Calculated values of density of states near the Fermi level, elastic constant C33 and elastic constant C44 for 15 crystals of space group P6_3/mmc follow. All runs used PBEsol in the unnamed code.

```
crystal	DOS within 0.2 eV of the Fermi level (states/eV per atom)	C33 (GPa)	C44 (GPa)
LiTaF3	0.9	227	3.8
TiC	0.1	558	147.0
NaCuSi	0.6	26	20.4
LuTaN2	0.0	547	201.9
WN	0.3	823	241.8
Nb2PbC	0.4	239	85.1
ThCd3	0.5	129	28.4
Al3Co	0.2	300	66.3
Ti2AlN	0.5	305	135.5
Nb2AlC	0.4	311	149.6
Nb2AlN	0.3	353	156.5
Au	0.3	223	19.4
Hf2GaC	0.3	267	103.3
Ag	0.3	194	30.2
LiTi2	1.5	140	23.7
```

WN has the highest elastic constant C33 in the table (823 GPa), and NaCuSi has the lowest (26 GPa). Crystals with a higher elastic constant C44 mostly have a higher elastic constant C33. One exception: ThCd3 has a higher elastic constant C44 than LiTaF3 (28.4 GPa against 3.8 GPa), while its elastic constant C33 is lower (129 GPa against 227 GPa).